Calculated ionisation energy and minimum direct gap of films that contain oxygen

Below are 10 films that contain oxygen with their ionisation energy and minimum direct gap. Each value was computed in VASP 6.6.1 at the optB86b-vdW level. Relaxation of the structures preceded these runs and used r2SCAN.

```
crystal         crystal structure    film  ionisation energy (eV)  minimum direct gap (eV)
Ge2N2O(110)                Cmc2_1  19.7 Å                   6.701                    2.318
PbHBrO(100)                  Pnma  10.9 Å                   6.694                    2.937
CsO(010)                     Immm  12.7 Å                   2.421                    0.730
Na3PN2O6(010)                Imm2  15.7 Å                   5.454                    2.405
PaYO4(110)               I4_1/amd   7.5 Å                   5.110                    2.967
BaO2(001)                  I4/mmm  10.1 Å                   4.584                    2.483
BiVO4(001)                 I4_1/a   8.7 Å                   7.344                    2.047
KClO3(010)                 P2_1/m  11.2 Å                   6.888                    5.244
Ta2O5(001)                   C2/c   5.4 Å                   7.664                    2.811
Li2MgZrO4(100)              I-4m2  10.5 Å                   5.370                    3.135
```

Plotted against the minimum direct gap, the ionisation energy shows no clear pattern. The minimum direct gap is largest for KClO3(010) and smallest for CsO(010). The two values are 5.244 eV and 0.730 eV.